### Results for crystals that contain sulfur: minimum direct gaps

The following table gives calculated values for 12 crystals that contain sulfur: the minimum direct gaps, obtained with LDA in SIESTA 5.4.2. The mean atomic mass is not a result of the calculations. It follows directly from the chemical formula.

| crystal | structure | mean atomic mass (u) | minimum direct gap (eV) |
|---|---|---|---|
| Li2S | antifluorite | 15.31 | 4.36 |
| Li3TaS4 | P-43m | 41.25 | 3.36 |
| Al4Se3S | P3m1 | 47.11 | 2.16 |
| Mg4TeSe2S | Cm | 51.85 | 2.02 |
| WMoSe2S2 | P3m1 | 83.64 | 1.53 |
| Zn3HgPbS5 | R3m | 76.42 | 1.18 |
| ZrHfSe2S2 | P3m1 | 81.96 | 1.04 |
| GaInS2 | P6_3mc | 62.17 | 0.96 |
| Ga8Te3Se3S2 | Pm | 77.60 | 0.48 |
| HgPb3S4 | R-3m | 118.80 | 0.46 |
| MgHg2S3 | P3m1 | 86.94 | 0.35 |
| Ga4Te2SeS | P3m1 | 80.64 | 0.24 |

With 4.36 eV, the minimum direct gap of Li2S is the largest in the table. The minimum direct gap of Ga4Te2SeS, 0.24 eV, is the smallest. There is a general trend in the table. When the minimum direct gap is larger, the mean atomic mass is in most cases lower.

An exception can be seen in WMoSe2S2 and GaInS2. With a minimum direct gap of 1.53 eV against 0.96 eV, WMoSe2S2 has the larger minimum direct gap, and still its mean atomic mass is higher: 83.64 u against 62.17 u for GaInS2. Likewise, the tendency does not hold for ZrHfSe2S2 and Ga8Te3Se3S2. ZrHfSe2S2 has the larger minimum direct gap of the two (1.04 eV, while Ga8Te3Se3S2 has 0.48 eV), and yet its mean atomic mass (81.96 u) is higher than that of Ga8Te3Se3S2 (77.60 u). A mean minimum direct gap of 0.56 eV is found for the 3 crystals that contain gallium, against 1.83 eV for the remaining ones.